### Crystals of space group R3m: band gap and volume per atom

The table lists 17 crystals of space group R3m with their band gap and volume per atom, calculated with RPBE in VASP 6.6.1. Mean atomic masses are taken from the formulas, not from the calculations. These results do not establish that every crystal listed can be made. Some have been described only on paper.

| crystal | band gap (eV) | mean atomic mass (u) | volume per atom (Å³) |
|---|---|---|---|
| BaPbTeSe | 1.69 | 138 | 38.3 |
| Ge2SnPb | 0.00 | 118 | 33.0 |
| In2SbAs | 0.00 | 107 | 34.2 |
| NbGe2Sb | 0.00 | 90 | 21.7 |
| Ga2SbAs | 0.00 | 84 | 27.7 |
| MgCdSe2 | 1.32 | 74 | 29.4 |
| AlInAs2 | 0.32 | 73 | 27.1 |
| TiMoGe | 0.00 | 72 | 17.1 |
| Al2SbAs | 0.38 | 63 | 27.4 |
| WSiC2 | 0.00 | 59 | 11.9 |
| TaSiC2 | 0.00 | 58 | 12.6 |
| B2SbAs | 0.77 | 55 | 16.5 |
| Si3Sn | 0.24 | 51 | 24.6 |
| MoSiC2 | 0.00 | 37 | 11.9 |
| ScAl2InN4 | 1.59 | 34 | 10.6 |
| AlBAsN | 0.42 | 32 | 12.9 |
| SiC | 1.97 | 20 | 10.6 |

The volume per atom and the mean atomic mass tend to increase together. An exception is Al2SbAs: its volume per atom is larger than that of NbGe2Sb (27.4 Å³ against 21.7 Å³), yet its mean atomic mass is lower (63 u against 90 u).